Overview of crystals that contain tin with calculated density and mean nearest-neighbour distance

The table lists the density and mean nearest-neighbour distance of 10 crystals that contain tin, calculated with SG4 in VASP. The calculations do not produce the mean atomic mass. It comes directly from the chemical formula.

\begin{tabular}{lrrrr}
\hline
crystal & structure & density (g/cm³) & mean atomic mass (u) & mean nearest-neighbour distance (Å) \\
\hline
SnTe2 & CdI2 type & 6.981 & 124.6 & 3.02 \\
Cu2ZnSnSe4 & I-4 & 5.750 & 78.4 & 2.42 \\
Pt3SnTe8 & P-3m1 & 9.513 & 143.7 & 2.72 \\
In2Ni3Sn & P6/mmm & 8.667 & 87.4 & 2.60 \\
CdCu4HgSn2Te8 & Amm2 & 6.443 & 114.1 & 2.61 \\
ZnSnTe2 & P-3m1 & 6.953 & 109.8 & 2.95 \\
SnTe & rock salt & 6.710 & 123.2 & 3.12 \\
AuSn & rock salt & 11.737 & 157.8 & 2.81 \\
CdCu2SnTe4 & I-42m & 6.133 & 108.6 & 2.61 \\
SnPbTe2 & P4/mmm & 7.582 & 145.3 & 3.17 \\
\hline
\end{tabular}

Of all entries, SnPbTe2 reaches the largest mean nearest-neighbour distance (3.17 Å), while Cu2ZnSnSe4 shows the smallest (2.42 Å). Crystals with a larger mean nearest-neighbour distance mostly have a higher mean atomic mass as well. SnTe departs from this tendency: its mean nearest-neighbour distance is larger than that of AuSn (3.12 Å against 2.81 Å), yet its mean atomic mass is lower (123.2 u against 157.8 u).